For 16 crystals of three elements, the table gives density of states near the Fermi level and Fermi velocity. The values come from PBEsol calculations that I run in SIESTA 5.4.2. The structures come from an earlier relaxation with PBE, not with the method used here. I include the mean atomic mass for comparison, but it comes straight from the formula, not from the calculations.

```
crystal	mean atomic mass (u)	DOS within 0.2 eV of the Fermi level (states/eV per atom)	mean Fermi velocity (×10⁵ m/s)
La2CdPb (Amm2)	149	1.4	1.86
Nb2WMo (Cmm2)	116	0.6	6.17
La2CdGe (Amm2)	116	1.1	2.02
Mn2PbSb (P-6m2)	110	0.5	5.01
NiPtGe (I-4m2)	109	0.3	8.10
RbMnTe2 (I-4m2)	99	0.4	3.77
SiGe2Pb (P3m1)	95	0.2	4.34
TaSiGe2 (P3m1)	89	0.7	2.51
Al2CuPt (Cm)	78	0.3	7.80
AlCoAg (P3m1)	65	0.8	2.95
CoNiCu (P3m1)	60	1.1	2.96
AlWN2 (P3m1)	60	0.7	2.41
Al2CuAg (Cm)	56	0.3	9.46
NbMoN2 (P-6m2)	54	0.5	4.82
Mn2ZnAl (P4/mmm)	51	0.7	3.62
NbVN2 (P3m1)	43	0.5	2.68
```

Of all the crystals here, Al2CuAg comes out with the highest Fermi velocity (9.46 ×10⁵ m/s), while La2CdPb has the lowest (1.86 ×10⁵ m/s). I see a tendency for the density of states near the Fermi level to be lower in crystals whose Fermi velocity is higher. Compare Nb2WMo with RbMnTe2. The Fermi velocity is 6.17 ×10⁵ m/s for Nb2WMo and 3.77 ×10⁵ m/s for RbMnTe2. The density of states near the Fermi level is 0.6 states/eV per atom and 0.4 states/eV per atom. So Nb2WMo has the higher Fermi velocity and yet the higher density of states near the Fermi level.